Listed are 11 point defects in crystals that contain oxygen with their maximum atomic spin moment, change in volume per atom and maximum gap near the Fermi level, all calculated with HSE06 as implemented in the unnamed plane-wave code.

```
crystal     crystal structure                      defect  max. spin moment of an atom (μB)  change in volume (%)  max. gap near the Fermi level (eV)
KPH2O4                   Fdd2  Ge-doped, cell of 32 atoms                               0.4                   4.4                                4.30
BaNi2As2O8                R-3  Ge-doped, cell of 52 atoms                               1.7                   0.3                                4.05
Li2O                     Pnma   P-doped, cell of 48 atoms                               0.4                   7.9                                3.97
LiNbO3                    R3c                    12.5% Si                               0.4                  -0.4                                3.42
BeO                  P4_2/mnm  As-doped, cell of 32 atoms                               0.3                   7.9                                3.35
SnO2                     Pa-3  Mn-doped, cell of 48 atoms                               2.9                  -1.5                                2.92
LiLa2FeO6                 R-3  Ru-doped, cell of 40 atoms                               2.7                   1.9                                2.36
Ba2SnO4                I4/mmm  Bi-doped, cell of 35 atoms                               0.2                   2.5                                1.85
Ba2In2O5                 Ima2   P-doped, cell of 36 atoms                               0.5                   4.0                                1.47
In2O3                    R-3c                    6.25% Li                               0.6                   0.1                                1.45
PbTiO3                   P4mm  Au-doped, cell of 40 atoms                               0.7                   1.7                                1.32
```

Knowing the change in volume per atom of a crystal here says little about its maximum gap near the Fermi level.